## Density, band gap and volume per atom of crystals of space group Immm that contain sulfur

Below are the density, band gap and volume per atom of 8 crystals of space group Immm that contain sulfur. Each value comes from a PBEsol calculation carried out in Quantum ESPRESSO 7.5.

| crystal | density (g/cm³) | band gap (eV) | volume per atom (Å³) |
|---|---|---|---|
| Ca5Se4S | 3.69 | 1.884 | 24.668 |
| K2PdS2 | 3.52 | 1.032 | 23.438 |
| Pb5SeS4 | 7.88 | 0.173 | 26.185 |
| Pb3Se2S | 8.19 | 0.163 | 27.440 |
| Mg6SnTe3S4 | 4.17 | 0.000 | 22.065 |
| LaSc2S3 | 4.59 | 0.000 | 19.597 |
| Cd5Se4S | 6.92 | 0.000 | 21.844 |
| MgSn2S3 | 4.52 | 0.000 | 21.903 |

The band gap and the volume per atom largely go together: a larger band gap usually comes with a larger volume per atom. Ca5Se4S and Pb3Se2S provide a counterexample. The band gap of Ca5Se4S is larger (1.884 eV against 0.163 eV), but the volume per atom of Ca5Se4S is smaller (24.668 Å³ against 27.440 Å³).